For 9 crystals that contain arsenic, the densities of states near the Fermi level were calculated with TPSS in VASP and are given in the table. Prior to these calculations, the structures had been relaxed with r2SCAN. Unlike the other values, the mean atomic mass is obtained from the formula alone.

| crystal | mean atomic mass (u) | DOS within 0.2 eV of the Fermi level (states/eV per atom) |
|---|---|---|
| LaPd2As2 (I4/mmm) | 100.3 | 0.32 |
| InAs (rock salt) | 94.9 | 0.57 |
| SrPd2As2 (I4/mmm) | 90.1 | 0.39 |
| In3AsPN (P3m1) | 77.4 | 0.11 |
| YAl2InAs4 (P4/mmm) | 69.7 | 0.32 |
| CoPdAsP (Pmm2) | 67.8 | 0.52 |
| ScAl2InAs4 (P4/mmm) | 64.2 | 0.30 |
| CoNiAsP (Pmm2) | 55.9 | 0.59 |
| Sr2Ti2As2OF2 (I4/mmm) | 52.8 | 0.40 |

The density of states near the Fermi level ranges from 0.11 states/eV per atom for In3AsPN to 0.59 states/eV per atom for CoNiAsP. The mean atomic mass and the density of states near the Fermi level do not appear to be related in any clear way here.